Collected below are the mean nearest-neighbour distance, formation energy and density of 19 crystals of three elements, obtained from PBEsol calculations carried out with Quantum ESPRESSO 7.5. As for the mean atomic mass, it follows from the formula alone and is not a product of the calculations.

| crystal | structure | mean nearest-neighbour distance (Å) | mean atomic mass (u) | formation energy (eV/atom) | density (g/cm³) |
|---|---|---|---|---|---|
| K6SeC | R-3m | 3.0330 | 41 | 0.244 | 1.639 |
| Ni3Pt3Pb2 | P-4m2 | 2.7413 | 147 | 0.003 | 16.153 |
| In3P2N | I-4m2 | 2.3793 | 70 | -0.024 | 5.363 |
| CdHg2Te3 | Imm2 | 2.8190 | 149 | -0.201 | 7.166 |
| Ge4Se3S | Pm-3m | 2.7546 | 70 | -0.240 | 5.556 |
| Zn3PbS4 | Pm-3m | 2.6371 | 66 | -0.397 | 6.016 |
| TaVS5 | I4mm | 2.2097 | 56 | -0.431 | 3.013 |
| Ni2SiGe | Pmn2_1 | 2.2932 | 55 | -0.463 | 7.273 |
| Ga5InN6 | Cm | 1.9578 | 46 | -0.484 | 6.316 |
| Cd7HgSe8 | P3m1 | 2.6387 | 101 | -0.508 | 5.929 |
| ZnCdSe2 | P6_3mc | 2.4921 | 84 | -0.583 | 5.534 |
| Sr3FeN3 | P6_3/m | 2.1098 | 52 | -0.780 | 4.672 |
| LaFeS3 | cubic perovskite | 2.4401 | 58 | -1.165 | 5.277 |
| Mg3H2Cl4 | I4/mmm | 2.1337 | 24 | -1.213 | 1.860 |
| Al5GaN6 | P31m | 1.8963 | 24 | -1.348 | 3.759 |
| Ti2NbN3 | Cmmm | 2.1075 | 38 | -1.710 | 6.557 |
| Ti2NbN3 | Immm | 2.1059 | 38 | -1.719 | 6.574 |
| HfCdO3 | cubic perovskite | 2.1983 | 68 | -2.275 | 8.408 |
| Mg4CdO5 | Immm | 2.1043 | 29 | -2.383 | 4.707 |

A higher formation energy generally goes along with a larger mean nearest-neighbour distance in this table. Counter to this trend, the formation energy of Ga5InN6 (-0.484 eV/atom) is higher than that of HfCdO3 (-2.275 eV/atom), and yet the mean nearest-neighbour distance of Ga5InN6 (1.9578 Å) is smaller than that of HfCdO3 (2.1983 Å). No crystal in the table exceeds K6SeC in mean nearest-neighbour distance (3.0330 Å), and none falls below Al5GaN6 (1.8963 Å).